Calculations with PET-MAD-S 1.6+D3(BJ) in UPET 0.3.1 yield the density and lattice parameter a of the 6 crystals of space group P6_3/mmc that contain phosphorus in the table. No calculation is needed for the mean atomic mass, which follows from the formula.

| crystal | density (g/cm³) | a (Å) | mean atomic mass (u) |
|---|---|---|---|
| SrIn2P2 | 4.85 | 4.0923 | 75.84 |
| Ba3BPO3 | 4.72 | 5.4903 | 62.72 |
| CaGa2P2 | 3.90 | 3.8207 | 48.29 |
| KZnP | 3.21 | 4.0370 | 45.15 |
| PF5 | 2.76 | 5.4225 | 20.99 |
| Li3P | 1.52 | 4.1987 | 12.95 |

Across these crystals, the lattice parameter a gives no clear indication of the density. At the extremes of lattice parameter a stand Ba3BPO3 with 5.4903 Å and CaGa2P2 with 3.8207 Å. Although the lattice parameter a of SrIn2P2 (4.0923 Å) is close to that of KZnP (4.0370 Å), their density differs clearly: 4.85 g/cm³ against 3.21 g/cm³.